Results for single layers that contain oxygen: band gap and effective electron mass

This table collects the band gap and effective electron mass of 11 single layers that contain oxygen. Each value was calculated in the unnamed plane-wave code with r2SCAN+rVV10.

```
crystal,band gap (eV),electron mass (mₑ)
W4S3O5,1.522,0.4
ZnPb2O3,2.345,0.5
MgGeSn2O4,2.710,1.5
V2O5,2.530,2.5
MgTiO3,3.954,1.9
V2MoO8,1.590,1.0
MoO3,2.210,0.7
ZnGeSn2O4,2.736,2.0
MgMn2O8,2.096,5.2
ZnPbO2,2.073,0.5
Tl2O,1.163,0.1
```

The effective electron mass and the band gap tend to rise together: where the effective electron mass is larger, the band gap is mostly larger too. MgMn2O8 and MgGeSn2O4 run against this tendency. MgMn2O8 has the larger effective electron mass of the two (5.2 mₑ and 1.5 mₑ), while its band gap is smaller (2.096 eV and 2.710 eV). Likewise, V2MoO8 has a larger effective electron mass than ZnPb2O3 (1.0 mₑ versus 0.5 mₑ), while its band gap is smaller, at 1.590 eV against 2.345 eV.